The 10 crystals of three elements in the table come with their formation energy, mean nearest-neighbour distance and density of states near the Fermi level. These are PBEsol results from VASP 6.6.1.

```
crystal   structure  formation energy (eV/atom)  mean nearest-neighbour distance (Å)  DOS within 0.2 eV of the Fermi level (states/eV per atom)
AgSiF6          P-1                     -2.3524                                 1.75                                                      0.674
Ti4MoN5       P-6m2                     -1.4578                                 2.11                                                      0.749
In2BAs3        Imm2                      0.0303                                 2.28                                                      0.032
VCo2Si6       P-3m1                     -0.4209                                 2.30                                                      0.386
Al3CoCu3       Imm2                     -0.2124                                 2.48                                                      0.396
Nb4WSi5        R-3m                     -0.1090                                 2.52                                                      0.633
AlSb3P4       P-4m2                      0.2081                                 2.54                                                      0.344
CsV2P2       I4/mmm                     -0.5335                                 2.60                                                      0.870
In5Sb4N         R3m                      0.1540                                 2.62                                                      0.184
Hf2Al3Pd       R-3m                     -0.6372                                 2.72                                                      0.891
```

The formation energy ranges from -2.3524 eV/atom for AgSiF6 to 0.2081 eV/atom for AlSb3P4. A higher density of states near the Fermi level mostly goes with a lower formation energy here. Nb4WSi5 and VCo2Si6 go against this tendency. Nb4WSi5 has the higher density of states near the Fermi level (0.633 states/eV per atom against 0.386 states/eV per atom), but its formation energy is higher (-0.1090 eV/atom against -0.4209 eV/atom).